Table of volume per atom and bulk modulus for crystals that contain sulfur

This entry records volume per atom and bulk modulus of 16 crystals that contain sulfur. The values were calculated with PBE, using the unnamed code.

```
crystal      structure  volume per atom (Å³)  bulk modulus (GPa)
Pb3Te2S          P-3m1                 32.43               42.50
Pb4Te2SeS         P2/m                 31.83               43.50
CdHgTeS           P3m1                 31.26               39.58
ZnHg3Se3S          R3m                 27.76               47.34
Pb7SeS6           C2/m                 27.53               51.77
Y3Au3Se5S           R3                 27.27               35.87
CdHg5S6             Pm                 26.74               50.81
Zn3Cd2Te2S3        R3m                 26.16               48.70
Ca4NbAsS8         C2/m                 23.59               52.46
ZrTiS4        P2_12_12                 21.15               54.01
Lu2SeS          P4/mmm                 20.98               92.07
Lu3ScS4          Pm-3m                 19.15              100.92
Yb2SO           P4/mmm                 18.10               77.71
Zr2TeSO2          P2_1                 17.35              112.74
MgZnCd2SO3          Pm                 17.08               77.33
NdHS            P4/nmm                 16.56               73.21
```

The highest bulk modulus was found for Zr2TeSO2, at 112.74 GPa. The lowest bulk modulus was that of Y3Au3Se5S, at 35.87 GPa. On the whole, a larger volume per atom went with a lower bulk modulus in this table. Lu3ScS4 and NdHS did not fit the tendency. Lu3ScS4 had the larger volume per atom, 19.15 Å³ against 16.56 Å³, and still the higher bulk modulus, 100.92 GPa against 73.21 GPa.